## Computed maximum shift of a host atom, defect formation energy and outward shift of the neighbours for tellurium vacancies

Listed below are 6 tellurium vacancies with their maximum shift of a host atom, defect formation energy and outward shift of the neighbours, each worked out in VASP with rev-vdW-DF2.

\begin{tabular}{lrrrrr}
\hline
crystal & crystal structure & defect & max. shift of a host atom (Å) & defect formation energy (eV) & mean outward shift of neighbours (Å) \\
\hline
NbWTe4 & P-6m2 & Te vacancy (next to 3 W), cell of 23 atoms & 0.24 & 3.2 & -0.183 \\
WMoTe3S & P3m1 & Te vacancy (site 1 of 3), cell of 23 atoms & 0.13 & 2.4 & -0.103 \\
Ge2SbAsTe5 & P3m1 & Te vacancy (next to 3 As and 3 Ge), cell of 35 atoms & 0.20 & 2.0 & -0.035 \\
SnBiSbTe4 & R3m & Te vacancy (next to 3 Bi and 3 Sn), cell of 27 atoms & 0.22 & 1.9 & -0.138 \\
GeSb2Te4 & R3m & Te vacancy (next to 3 Sb), cell of 27 atoms & 0.18 & 1.5 & -0.112 \\
Mo2TeS3 & P3m1 & Te vacancy, cell of 23 atoms & 0.09 & 1.5 & -0.068 \\
\hline
\end{tabular}

Of all the crystals in the table, the Te vacancy in NbWTe4 has the largest maximum shift of a host atom at 0.24 Å, while the Te vacancy in Mo2TeS3 has the smallest maximum shift of a host atom at 0.09 Å. On the whole, crystals with a larger maximum shift of a host atom have a smaller outward shift of the neighbours, though not every pair follows this. Not every crystal fits, though. The Te vacancy in Ge2SbAsTe5 has a larger maximum shift of a host atom than the Te vacancy in WMoTe3S (0.20 Å against 0.13 Å), yet a larger outward shift of the neighbours (-0.035 Å against -0.103 Å). We treat the defects as neutral, with energies given for exchange of atoms with the pure elements.